Log entry: maximum atomic spin moment and volume per atom of crystals that contain manganese

The numbers in this table are calculated, not measured: maximum atomic spin moment and volume per atom for 11 crystals that contain manganese, from PBE runs in VASP. The column for mean atomic mass is just taken from the formula, no calculation involved.

| crystal | structure | mean atomic mass (u) | max. spin moment of an atom (μB) | volume per atom (Å³) |
|---|---|---|---|---|
| MnFe2Ge | Heusler | 59.8 | 2.62 | 11.5 |
| Mn2AlAu | P4/mmm | 83.5 | 3.38 | 15.1 |
| MnPd3Rh3P4 | Amm2 | 73.3 | 3.76 | 14.3 |
| Mn3Cu7Sb3 | P6_3/m | 75.0 | 3.18 | 15.1 |
| Mn10Ag3Pd | P6_3/mmc | 70.0 | 3.79 | 16.6 |
| LaMn4Bi12 | Im-3 | 168.6 | 3.29 | 29.3 |
| MnSnTe3 | R3 | 111.3 | 3.71 | 29.2 |
| MnPd4 | I4/mmm | 96.1 | 3.83 | 15.2 |
| MgMn6Sn6 | P6/mmm | 82.0 | 2.45 | 17.7 |
| MnIrGe | Pnma | 106.6 | 3.55 | 15.1 |
| Mn5Rh8C4 | Amm2 | 67.4 | 3.85 | 12.3 |

The maximum atomic spin moment of Mn5Rh8C4 is largest in the table at 3.85 μB, while that of MgMn6Sn6 is smallest at 2.45 μB. Knowing the maximum atomic spin moment here doesn't tell you much about the volume per atom.